## A table of minimum optical phonon frequency, Grüneisen parameter and product of resistivity and mean free path for crystals that contain lithium

For this exercise we took 10 crystals that contain lithium and calculated their minimum optical phonon frequency, Grüneisen parameter and product of resistivity and mean free path with PBEsol, using VASP. The results are in the table.

```
crystal             min. optical phonon at Γ (cm⁻¹)  Grüneisen parameter at 300 K  resistivity × mean free path (×10⁻¹⁶ Ω m²)
LiGa2Rh (Heusler)                             165.3                          1.92                                         8.0
LiAl3 (Cu3Au type)                            214.6                          1.58                                         8.1
Li2AlPd (F-43m)                               204.9                          1.45                                         8.2
Li2GaAu (F-43m)                               133.8                          1.73                                         8.8
Li2InPt (F-43m)                               136.7                          1.55                                         9.3
LiIn2Ir (Heusler)                             127.8                          2.04                                         9.7
LiGa2Pd (Heusler)                             147.4                          2.05                                        11.1
Li2PdSb (F-43m)                               131.5                          1.74                                        11.5
Li2AgSn (F-43m)                               127.4                          1.59                                        11.9
Li2MgPb (Heusler)                             132.1                          1.61                                        17.8
```

The product of resistivity and mean free path and the minimum optical phonon frequency tended to move in opposite directions. Crystals whose product of resistivity and mean free path was larger mostly had a minimum optical phonon frequency that was lower. The trend breaks for LiGa2Pd and Li2GaAu. Although the product of resistivity and mean free path of LiGa2Pd is larger (11.1 ×10⁻¹⁶ Ω m², compared with 8.8 ×10⁻¹⁶ Ω m² for Li2GaAu), the minimum optical phonon frequency of LiGa2Pd is higher (147.4 cm⁻¹, compared with 133.8 cm⁻¹). We found a further exception when we compared Li2MgPb with LiIn2Ir. The product of resistivity and mean free path of Li2MgPb was larger, at 17.8 ×10⁻¹⁶ Ω m² against 9.7 ×10⁻¹⁶ Ω m², while its minimum optical phonon frequency was higher, at 132.1 cm⁻¹ against 127.8 cm⁻¹. The product of resistivity and mean free path alone did not fix the minimum optical phonon frequency. For example, LiGa2Rh (8.0 ×10⁻¹⁶ Ω m²) and LiAl3 (8.1 ×10⁻¹⁶ Ω m²) were very close in product of resistivity and mean free path, but their minimum optical phonon frequency values, 165.3 cm⁻¹ and 214.6 cm⁻¹, were clearly apart. Looking down the product of resistivity and mean free path column, we found the largest value for Li2MgPb (17.8 ×10⁻¹⁶ Ω m²) and the smallest for LiGa2Rh (8.0 ×10⁻¹⁶ Ω m²).